Densities of states near the Fermi level across crystals that contain niobium

We calculate the densities of states near the Fermi level of 9 crystals that contain niobium with LAK in VASP and collect the values in the table below. A relaxation with PBE+D3(BJ) provides the crystal structures used here. The formula alone fixes the mean atomic mass, so it is not a calculated result.

| crystal | structure | mean atomic mass (u) | DOS within 0.2 eV of the Fermi level (states/eV per atom) |
|---|---|---|---|
| NbTeS | P-3m1 | 84.2 | 0.641 |
| Nb2Te3Se | P3m1 | 107.9 | 0.947 |
| NbSnSeS3 | P3m1 | 64.5 | 0.489 |
| NbMoTe2Se2 | P-6m2 | 100.3 | 0.777 |
| TaNbH2Se6 | R3 | 75.0 | 0.255 |
| NbReSe2S2 | R3m | 83.5 | 0.623 |
| NbBi2SbI2 | P-6m2 | 147.7 | 0.648 |
| Nb2TeSeS2 | P3m1 | 76.1 | 0.936 |
| NbMoS4 | R3m | 52.8 | 0.410 |

Of all entries, Nb2Te3Se reaches the highest density of states near the Fermi level (0.947 states/eV per atom), while TaNbH2Se6 stays at the lowest (0.255 states/eV per atom). The table shows a tendency for the density of states near the Fermi level to increase with the mean atomic mass. NbTeS and Nb2TeSeS2 go against this tendency: NbTeS has the higher mean atomic mass (84.2 u against 76.1 u), yet its density of states near the Fermi level is lower (0.641 states/eV per atom against 0.936 states/eV per atom). Compare TaNbH2Se6 and Nb2TeSeS2: similar mean atomic masses (75.0 u, 76.1 u), clearly different densities of states near the Fermi level (0.255 states/eV per atom, 0.936 states/eV per atom).